**Change in volume per atom, density of states near the Fermi level and distance to the site's neighbours of silver-doped crystals**

We calculated the change in volume per atom, density of states near the Fermi level and distance to the site's neighbours of 12 silver-doped crystals with PBE in VASP 6.6.1. The table gives the values.

| crystal | crystal structure | defect | change in volume (%) | DOS within 0.4 eV of the Fermi level (states/eV per atom) | mean distance to neighbours (Å) |
|---|---|---|---|---|---|
| CaZn2Sb2 | P-3m1 | Ag-doped, cell of 30 atoms | -1.6 | 0.137 | 3.10 |
| Mg14ZnGa | Amm2 | Ag-doped, cell of 32 atoms | -1.5 | 0.389 | 3.07 |
| LuInAu2 | Heusler | Ag-doped, cell of 32 atoms | -0.5 | 0.402 | 2.98 |
| NaLiHg | P-6m2 | Ag-doped, cell of 36 atoms | -0.3 | 0.449 | 2.94 |
| LiIn2Ru | Heusler | Ag-doped, cell of 32 atoms | -0.6 | 0.508 | 2.80 |
| Cu3Sn2Bi | P-3m1 | Ag-doped, cell of 36 atoms | -1.5 | 0.362 | 2.73 |
| ZnAl4Cu | I422 | Ag-doped, cell of 24 atoms | 2.5 | 0.272 | 2.71 |
| MgCu2 | cubic Laves | Ag-doped, cell of 24 atoms | 2.2 | 0.378 | 2.60 |
| ScNi2 | cubic Laves | Ag-doped, cell of 24 atoms | 2.6 | 0.819 | 2.55 |
| CoNi2RuSi8 | Cmmm | Ag-doped, cell of 24 atoms | 4.0 | 0.251 | 2.54 |
| YNi2Si2 | I4/mmm | Ag-doped, cell of 25 atoms | 2.2 | 0.565 | 2.47 |
| Cr2CuS4 | spinel | Ag-doped, cell of 28 atoms | 2.3 | 0.408 | 2.42 |

Of the crystals in the table, Ag-doped CoNi2RuSi8 had the largest change in volume per atom, at 4.0 %, and Ag-doped CaZn2Sb2 the smallest change in volume per atom, at -1.6 %. Across the table, the distance to the site's neighbours was generally smaller for crystals whose change in volume per atom was larger. Comparing Ag-doped LuInAu2 with Ag-doped Cu3Sn2Bi went against the tendency: the change in volume per atom of Ag-doped LuInAu2 was larger (-0.5 % against -1.5 %), yet its distance to the site's neighbours was larger (2.98 Å against 2.73 Å). The 3 crystals that contain nickel had a mean change in volume per atom of 2.9 %, against 0.1 % for the remaining crystals.